Computed bulk modulus, minimum optical phonon frequency and volume per atom for crystals that contain titanium

Listed are 10 crystals that contain titanium with their bulk modulus, minimum optical phonon frequency and volume per atom, each calculated with MACE-MPA-0 in MACE 0.3.16.

<table>
<tr><th>crystal</th><th>bulk modulus (GPa)</th><th>min. optical phonon at Γ (cm⁻¹)</th><th>volume per atom (Å³)</th></tr>
<tr><td>ZrHfTi2Se8 (Pm)</td><td>57.4</td><td>56.2</td><td>22.4</td></tr>
<tr><td>TiV (I4_1/amd)</td><td>101.2</td><td>−137.5</td><td>14.9</td></tr>
<tr><td>TiPtSiGe (Pmn2_1)</td><td>135.3</td><td>61.9</td><td>16.2</td></tr>
<tr><td>Ti2Nb5 (C2/m)</td><td>136.9</td><td>62.8</td><td>18.0</td></tr>
<tr><td>Ti3Pd2PtGe3 (Amm2)</td><td>155.3</td><td>68.5</td><td>15.8</td></tr>
<tr><td>TiAl2CoNi2 (Amm2)</td><td>158.2</td><td>19.5</td><td>12.4</td></tr>
<tr><td>TiSnO3 (Imma)</td><td>158.6</td><td>−171.1</td><td>12.4</td></tr>
<tr><td>TiNbO4 (Pnc2)</td><td>180.1</td><td>38.2</td><td>11.5</td></tr>
<tr><td>CaTi2SnO6 (Fm-3m)</td><td>187.8</td><td>−182.2</td><td>12.1</td></tr>
<tr><td>Ti2Pt2SiGe (Pmn2_1)</td><td>192.0</td><td>72.0</td><td>15.4</td></tr>
</table>

Crystals with a higher bulk modulus tend to have a smaller volume per atom. The tendency does not hold for Ti2Pt2SiGe and TiAl2CoNi2: the bulk modulus of Ti2Pt2SiGe is higher (192.0 GPa against 158.2 GPa), but its volume per atom, 15.4 Å³, is larger than that of TiAl2CoNi2, 12.4 Å³. No crystal in the table exceeds the bulk modulus of Ti2Pt2SiGe (192.0 GPa), and none falls below that of ZrHfTi2Se8 (57.4 GPa). Imaginary phonon frequencies are listed in the table as negative values. Where they occur, the structure is not stable in the given form.